Work function, energy above the bulk and band gap of single layers: calculated values

Below, 15 single layers are listed together with their work function, energy above the bulk and band gap, which were obtained from r2SCAN+D3(BJ) calculations in GPAW.

| crystal | work function (eV) | energy above the bulk (J/m²) | band gap (eV) |
|---|---|---|---|
| TiClO | 5.1 | 0.29 | 0.000 |
| VSbS4 | 5.8 | 0.33 | 0.000 |
| TiSeS | 5.5 | 0.41 | 0.000 |
| YCI | 4.4 | 0.25 | 0.000 |
| VSn2Se6 | 6.0 | 0.33 | 0.000 |
| NbSbSe4 | 5.4 | 0.32 | 0.000 |
| TaTe2 | 4.9 | 0.51 | 0.000 |
| NbWTe4 | 5.1 | 0.48 | 0.000 |
| VSe2 | 5.1 | 0.46 | 0.000 |
| WTe2 | 4.6 | 0.41 | 0.000 |
| MoTe2 | 4.7 | 0.41 | 0.000 |
| VMoS4 | 6.1 | 0.48 | 0.000 |
| In2Te3 | 5.6 | 0.35 | 0.000 |
| ZrSiTe | 4.9 | 0.51 | 0.000 |
| Zr4Te5Se3 | 4.9 | 0.35 | 0.000 |

The 7 crystals that contain tellurium have a mean energy above the bulk of 0.43 J/m². For the others, the mean is 0.36 J/m². No clear relation between the energy above the bulk and the work function is seen in this table.